# Table of effective hole mass and mean nearest-neighbour distance for crystals of space group P1

The table lists effective hole mass and mean nearest-neighbour distance for 11 crystals of space group P1. All values were calculated with PBE in CP2K.

```
crystal      hole mass (mₑ)  mean nearest-neighbour distance (Å)
CsSrCl3               2.260                                3.094
Al3Ga2InSb6           0.077                                2.708
CsRbSb4S8             1.432                                2.568
GeSnSb4S8             0.625                                2.473
Al2Ga4As3P3           0.172                                2.415
LuGaAg2O4             2.136                                2.085
TaNbSb2O10            2.569                                1.945
SiGeS3O               1.428                                1.929
Ge2SnS2O4             2.686                                1.902
HfSi2GeO8             3.454                                1.803
Si2AsP3O14            2.740                                1.592
```

CsSrCl3 has the largest mean nearest-neighbour distance in the table, 3.094 Å. Si2AsP3O14 has the smallest mean nearest-neighbour distance, 1.592 Å. A larger mean nearest-neighbour distance mostly goes with a smaller effective hole mass in this table. An example that breaks the trend is CsSrCl3, whose mean nearest-neighbour distance of 3.094 Å is larger than the 2.415 Å of Al2Ga4As3P3, but whose effective hole mass of 2.260 mₑ is larger than the 0.172 mₑ of Al2Ga4As3P3.